Table of distance to the site's neighbours and change in volume per atom, calculated with r2SCAN in GPAW 26.7.0, covering 11 point defects in crystals that contain nickel.

```
crystal,crystal structure,defect,mean distance to neighbours (Å),change in volume (%)
CoNi2Si6,Immm,16.7% Ge,2.3678,2.71
AlNiCuMo,Pmmm,25% Ga,2.6507,0.04
Y2NiPdBi2,R3m,"Au-doped, cell of 24 atoms",2.9415,2.44
Co2NiS4,spinel,"Sb-doped, cell of 28 atoms",2.4534,5.59
NiS2,Pa-3,12.5% Se,2.3702,2.46
Co3NiSi4,R3,25% Al,2.5561,2.25
Co2NiPtSi4,Pm,25% Al,2.4973,1.78
Al5Ni2,P6_3/mmc,"Ag-doped, cell of 28 atoms",2.5851,3.29
NiRhAs,P4/nmm,25% Zn,2.5034,-0.69
NiCu9,P-6m2,11.1% Ag,2.6762,5.99
LuNiBi,half-Heusler,25% Au,2.8836,5.72
```

The largest distance to the site's neighbours in the table is that of Au-doped Y2NiPdBi2 (2.9415 Å), the smallest that of CoNi2Si6 with 16.7% Ge (2.3678 Å). In this table the distance to the site's neighbours and the change in volume per atom show no clear relation. Split by whether they contain cobalt: 4 crystals do, with a mean distance to the site's neighbours of 2.4686 Å, and the rest average 2.6587 Å.